## Table of net spin moments per atom, crystals that contain magnesium

Calculation setup: r2SCAN, code VASP. The table gives net spin moments per atom for 14 crystals that contain magnesium. Geometries come from an earlier relaxation with PBE+U. The average atomic mass column is taken from the chemical formula, not computed.

| crystal | structure | net moment per atom (μB) | mean atomic mass (u) |
|---|---|---|---|
| MgMnPtO4 | Imma | 0.00 | 48.33 |
| MgHfNiO4 | P4_122 | 0.29 | 46.50 |
| Mg2Ta2CoO8 | C2/c | 0.23 | 45.96 |
| MgZn7Co2O10 | P3m1 | 0.30 | 37.99 |
| Sr2Mg2CoF10 | C2/m | 0.00 | 31.52 |
| MgMn5O7F | R3m | 0.86 | 30.71 |
| MgV7O12 | P1 | 0.15 | 28.64 |
| Mg4Mn6O13 | I-43m | 1.04 | 27.60 |
| Na4MgCo3F12 | Cmmm | 0.15 | 26.05 |
| Mg2V2CrO8 | Cmce | 0.31 | 25.42 |
| LiMg2Mn3O8 | R3m | 0.71 | 24.88 |
| MgMnAlO4 | Imma | 0.00 | 24.32 |
| Mg3V2O8 | Cmce | 0.00 | 23.29 |
| Mg2CoB2O6 | Pnnm | 0.27 | 20.47 |

Sorted by mean atomic mass, the net spin moment per atom values are scattered without a clear pattern. The 5 crystals that contain manganese have a mean net spin moment per atom of 0.52 μB, the rest a mean of 0.19 μB.